Lutetium-doped crystals that contain oxygen: maximum gap near the Fermi level, distance to the site's neighbours, substitution energy and change in volume per atom

The table listed the maximum gap near the Fermi level, distance to the site's neighbours, substitution energy and change in volume per atom of 10 lutetium-doped crystals that contain oxygen, calculated with r2SCAN in the unnamed plane-wave code.

| crystal | crystal structure | defect | max. gap near the Fermi level (eV) | mean distance to neighbours (Å) | substitution energy (eV) | change in volume (%) |
|---|---|---|---|---|---|---|
| Ba3MoO6 | C2/m | Lu-doped, cell of 40 atoms | 2.08 | 2.24 | -2.551 | -2.784 |
| La2O3 | Ia-3 | Lu-doped, cell of 40 atoms | 3.66 | 2.29 | -0.090 | -1.665 |
| ScSbO4 | I-4 | Lu-doped, cell of 48 atoms | 4.27 | 2.06 | 0.016 | 1.376 |
| Y2O3 | C2/m | Lu-doped, cell of 30 atoms | 4.57 | 2.34 | 0.115 | -0.572 |
| SrSc2O4 | Cmcm | Lu-doped, cell of 42 atoms | 3.27 | 2.22 | 0.163 | 1.022 |
| ZrSO | P4/nmm | Lu-doped, cell of 24 atoms | 1.43 | 2.26 | 0.707 | 1.179 |
| SrWO4 | I4_1/a | Lu-doped, cell of 24 atoms | 3.74 | 2.37 | 0.948 | -6.196 |
| Sr3V2O8 | R-3m | Lu-doped, cell of 26 atoms | 3.49 | 2.64 | 1.016 | -2.436 |
| MoO3 | P2_1/c | Lu-doped, cell of 32 atoms | 0.82 | 2.15 | 2.499 | 6.148 |
| LiNbO3 | R3c | Lu-doped, cell of 40 atoms | 2.60 | 2.18 | 3.668 | 2.516 |

The change in volume per atom ranged from -6.196 % for Lu-doped SrWO4 to 6.148 % for Lu-doped MoO3. Crystals with a larger change in volume per atom tended to have a smaller distance to the site's neighbours. Not every crystal followed this tendency. Lu-doped Y2O3, with a change in volume per atom of -0.572 %, had a larger change in volume per atom than Lu-doped Ba3MoO6 (-2.784 %), yet its distance to the site's neighbours of 2.34 Å was larger than the 2.24 Å of Lu-doped Ba3MoO6. The 3 crystals that contain strontium had a mean change in volume per atom of -2.537 %, the others a mean of 0.885 %. The defects were taken as neutral, and their energies were given for atoms exchanged with the pure elements.